Calculated density and volume per atom of crystals with the cubic Laves structure that contain tantalum

The density and volume per atom of 10 crystals with the cubic Laves structure that contain tantalum were calculated with PBE, using VASP, and are collected in the table. The mean atomic mass needs no calculation beyond the formula itself.

```
crystal	mean atomic mass (u)	density (g/cm³)	volume per atom (Å³)
K2Ta	86.4	4.6	31.5
Ca2Ta	87.0	5.3	27.4
LaTa2	166.9	11.9	23.2
CaTa2	134.0	9.7	23.0
LuTa2	179.0	13.6	21.9
Ta2Tl	188.8	14.9	21.0
Ta2Sn	160.2	12.9	20.7
Ta2Ag	156.6	13.5	19.2
Ta2Au	186.3	16.4	18.9
Ta2Cu	141.8	12.8	18.4
```

- The largest volume per atom belongs to K2Ta (31.5 Å³) and the smallest to Ta2Cu (18.4 Å³).
- Where the density is higher, the volume per atom is mostly smaller.
- Ta2Tl and Ta2Cu go against this: Ta2Tl has the higher density (14.9 g/cm³ against 12.8 g/cm³), yet its volume per atom is larger (21.0 Å³ against 18.4 Å³).
- Ta2Tl takes up more room per atom than Ta2Cu, yet it is denser. The reason is the mean atomic mass, which is 188.8 u for Ta2Tl and only 141.8 u for Ta2Cu.
- The series Ta2Cu 18.4 Å³, Ta2Ag 19.2 Å³, Ta2Au 18.9 Å³ varies one element down a group, yet the volume per atom shows no steady trend.